### Computed change in volume per atom and distance to the site's neighbours for a set of point defects in crystals that contain lithium

For 19 point defects in crystals that contain lithium, the change in volume per atom and distance to the site's neighbours were calculated with CHGNet 0.3.0 in the chgnet package. The values are given below.

\begin{tabular}{lrrrr}
\hline
crystal & crystal structure & defect & change in volume (\%) & mean distance to neighbours (Å) \\
\hline
Li2AgP & P6\_3/mmc & 25\% Cd & 7.303 & 2.8858 \\
LiLa2FeO6 & R-3 & 16.7\% S & 26.229 & 2.7080 \\
Li2InNi & F-43m & 12.5\% Co & -0.263 & 2.6752 \\
Li2S & antifluorite & 12.5\% Cl & 2.040 & 2.6417 \\
LiCl & Immm & Cd-doped, +1.5\% biaxial strain in the (110) plane, cell of 54 atoms & 1.467 & 2.6217 \\
LiCrRu2 & Heusler & Ir-doped, cell of 32 atoms & -0.012 & 2.5523 \\
LiCu2P2 & I4/mmm & 25\% S & 1.496 & 2.4094 \\
LiVNiO4 & Cmcm & Cd-doped, cell of 28 atoms & 4.018 & 2.2382 \\
LiSiNO & Pca2\_1 & Cd-doped, cell of 32 atoms & 3.905 & 2.2097 \\
LiOsO3 & R-3c & Na-doped, cell of 40 atoms & 1.495 & 2.1651 \\
LiMoN2 & Cm & 25\% Ru, +2\% biaxial strain in the (10-10) plane & -0.551 & 2.1025 \\
Li7TaO6 & R3 & 8.33\% N & 1.082 & 2.0625 \\
LiTaO3 & R3c & Nb-doped, cell of 40 atoms & 0.213 & 2.0264 \\
Li2MnN2 & P-3m1 & C-doped, cell of 45 atoms & 0.248 & 2.0262 \\
Li2TaSbO6 & R3 & Mo-doped, cell of 40 atoms & -0.428 & 2.0037 \\
LiNbO3 & R3c & 7.14\% Te & -0.647 & 1.9695 \\
LiH & I4/mmm & Zn-doped, −1\% biaxial strain in the (001) plane, cell of 54 atoms & 0.538 & 1.9019 \\
Li3Cu2O4 & C2/m & 16.7\% Ni & -0.632 & 1.8842 \\
LiTeH & Pmc2\_1 & 25\% P & -11.860 & 1.4455 \\
\hline
\end{tabular}

Where the change in volume per atom is larger, the distance to the site's neighbours is mostly larger too. Na-doped LiOsO3 and Li2InNi with 12.5% Co run against this. Na-doped LiOsO3 has the larger change in volume per atom (1.495 % against -0.263 %), but its distance to the site's neighbours, 2.1651 Å, is smaller than the 2.6752 Å of Li2InNi with 12.5% Co.